# Point defects in crystals that contain tin and their calculated maximum shift of a host atom and defect formation energy

Calculations with PBE in GPAW 26.7.0 give the maximum shift of a host atom and defect formation energy for the 21 point defects in crystals that contain tin in the table below.

```
crystal     crystal structure                                                defect  max. shift of a host atom (Å)  defect formation energy (eV)
Si6Ge5Sn                 P3m1                     Sn interstitial, cell of 37 atoms                           2.34                           2.8
Cu2ZnSnSe4                I-4                   Cu-on-Sn antisite, cell of 32 atoms                           0.18                           1.1
Ti2SnC               P6_3/mmc                          Ti vacancy, cell of 31 atoms                           0.09                           3.8
Sn4SeS7                   R3m             S vacancy (site 3 of 3), cell of 23 atoms                           0.61                           1.4
Si7Sn                   P-4m2     Sn-on-Si antisite (site 1 of 4), cell of 32 atoms                           0.18                          −0.1
Ge7Sn                    Pmm2                          Sn vacancy, cell of 31 atoms                           0.58                           2.2
Si4Ge2SnC3               P3m1            Si vacancy (site 3 of 4), cell of 29 atoms                           0.79                           1.9
Ge5Sn3                   P3m1            Sn vacancy (site 1 of 3), cell of 31 atoms                           0.52                           2.1
SnO2                 P4_2/mnm                           O vacancy, cell of 23 atoms                           0.07                           3.9
SnC                    P6_3mc             C vacancy (site 2 of 2), cell of 31 atoms                           0.10                           0.3
Ge3Sn                   P-4m2                   Ge-on-Sn antisite, cell of 32 atoms                           0.13                          −0.1
Si2GeSn                   R3m                     Si interstitial, cell of 29 atoms                           0.81                           2.4
PbSnS2                   R-3m                      S interstitial, cell of 29 atoms                           0.95                           1.4
Si4SnC5                  P3m1            Si vacancy (site 3 of 4), cell of 29 atoms                           0.41                           7.3
Si9Sn                      Cm            Si vacancy (site 3 of 9), cell of 29 atoms                           2.16                           2.0
SiGe2SnO8                Cmm2     Sn-on-Ge antisite (site 1 of 2), cell of 24 atoms                           0.12                           0.4
Si3Ge2Sn                 Imm2  Ge vacancy (next to 2 Ge and 2 Sn), cell of 29 atoms                           0.50                           1.5
Si3Ge3SnC                 R3m                    Si-on-C antisite, cell of 32 atoms                           0.36                          −0.9
Si5Ge5Sn2                P3m1            Ge vacancy (site 5 of 5), cell of 35 atoms                           0.46                           3.0
Sr2ZrSnO6                I4/m                          Sr vacancy, cell of 29 atoms                           0.27                           8.7
Ge2SnN4                  Imma     Sn-on-Ge antisite (6-fold site), cell of 28 atoms                           0.12                           0.5
```

If we sort the crystals by defect formation energy, their maximum shift of a host atom follows no clear pattern. The maximum shift of a host atom is largest for the Sn interstitial in Si6Ge5Sn, at 2.34 Å, and smallest for the O vacancy in SnO2, at 0.07 Å.